Listed below are 10 crystals that contain nitrogen together with their volume per atom, effective hole mass and density, as calculated in the unnamed plane-wave code at the PBE level.

| crystal | volume per atom (Å³) | hole mass (mₑ) | density (g/cm³) |
|---|---|---|---|
| Sc2Al2InN5 (Cm) | 10.722 | 0.563 | 5.091 |
| ScAl3Ga2N6 (Cm) | 11.639 | 1.578 | 4.154 |
| LiSiNO (Pca2_1) | 10.045 | 2.217 | 2.688 |
| YScAl3GaN6 (C2) | 10.285 | 0.493 | 4.959 |
| Al3BN4 (Cmc2_1) | 9.348 | 0.682 | 3.281 |
| Al2Ga3In3N8 (Cm) | 13.016 | 0.398 | 5.738 |
| GaN (rock salt) | 9.719 | 0.651 | 7.153 |
| BaCaZnN2 (Cmcm) | 19.831 | 0.872 | 4.535 |
| Sc4InN5 (C2/m) | 11.793 | 0.516 | 5.135 |
| Sc3GaN4 (R-3m) | 11.040 | 0.682 | 4.900 |

In this table there is no clear relation between the volume per atom and the density. Density follows directly from two quantities: the mean atomic mass and the volume per atom. Dividing the first (in u) by the second (in Å³) and multiplying by 1.6605 gives the density in g/cm³. The volume per atom ranges from 9.348 Å³ for Al3BN4 up to 19.831 Å³ for BaCaZnN2.